Calculated with r2SCAN in the unnamed code: mean nearest-neighbour distance, degree of spin polarisation near the Fermi level, maximum atomic spin moment and density of states near the Fermi level for 6 crystals of space group I4/mmm.

```
crystal   mean nearest-neighbour distance (Å)  degree of spin polarisation (%)  max. spin moment of an atom (μB)  DOS within 0.2 eV of the Fermi level (states/eV per atom)
MnFe2Pt5                               2.7314                               28                             4.077                                                        0.6
HoRu2Ge2                               2.5870                               62                             3.635                                                        1.3
Fe2PdPt5                               2.7455                               31                             3.571                                                        0.7
FePt2                                  2.6517                               42                             3.334                                                        0.6
ThFe2                                  2.6454                               59                             2.488                                                        1.0
VPt3                                   2.7300                               43                             1.272                                                        0.8
```

Crystals with a higher degree of spin polarisation near the Fermi level mostly have a smaller mean nearest-neighbour distance, with some exceptions. Compare Fe2PdPt5 and MnFe2Pt5. Fe2PdPt5 has a higher degree of spin polarisation near the Fermi level (31 % vs 28 %), but its mean nearest-neighbour distance is larger: 2.7455 Å vs 2.7314 Å. Fe2PdPt5 has the largest mean nearest-neighbour distance at 2.7455 Å. HoRu2Ge2 has the smallest mean nearest-neighbour distance at 2.5870 Å.